Below: elastic constant C13, lattice parameter c and Debye temperature for 13 crystals of space group I4_1md, as calculated with PET-MAD-S 1.6 in UPET.

| crystal | C13 (GPa) | c (Å) | elastic Debye temperature (K) |
|---|---|---|---|
| Ga2TeS2 | 15.4 | 10.2051 | 257.4 |
| Ga2TeSe2 | 11.3 | 10.7861 | 209.9 |
| TaAs | 96.1 | 11.5975 | 349.9 |
| TaSi | 103.9 | 11.5414 | 400.4 |
| B2TeS2 | 27.9 | 8.7606 | 502.1 |
| NbP | 114.6 | 11.4343 | 512.0 |
| MoP | 126.6 | 11.2222 | 529.3 |
| TaP | 109.3 | 11.3194 | 391.2 |
| NbAs | 107.5 | 11.6999 | 419.1 |
| NbN | 142.0 | 10.3370 | 759.8 |
| WP | 179.7 | 11.1846 | 412.3 |
| LuAgSeS | 48.9 | 11.8552 | 235.8 |
| In2TeS2 | 10.3 | 11.0400 | 173.1 |

WP came out with the highest elastic constant C13 (179.7 GPa), while In2TeS2 had the lowest elastic constant C13 (10.3 GPa). The table showed a tendency for the elastic constant C13 to be higher in crystals whose Debye temperature was higher. B2TeS2 and TaP were one exception. Although B2TeS2 had the higher Debye temperature (502.1 K, against 391.2 K for TaP), its elastic constant C13 of 27.9 GPa was lower than the 109.3 GPa of TaP. With one element replaced by the next one down its group, the elastic constant C13 went down each time (NbN 142.0 GPa, NbP 114.6 GPa, NbAs 107.5 GPa). The mean elastic constant C13 was 16.2 GPa among the 4 crystals that contain tellurium and 114.3 GPa among the rest.